Below are 7 crystals of space group Cm with their minimum optical phonon frequency and volume per atom. The values come from MACE-MPA-0 calculations run in MACE 0.3.16.

| crystal | min. optical phonon at Γ (cm⁻¹) | volume per atom (Å³) |
|---|---|---|
| Sc2GeSnO7 | 35 | 13.8 |
| YInB2N4 | 61 | 12.6 |
| Al6AsP5 | 71 | 21.4 |
| AlGa4InAs6 | 53 | 24.6 |
| Y2ScNbO7 | 90 | 16.4 |
| Na2MnSnTe4 | 33 | 30.3 |
| Zn3SnO4 | 44 | 13.8 |

Knowing the minimum optical phonon frequency of a crystal here says little about its volume per atom.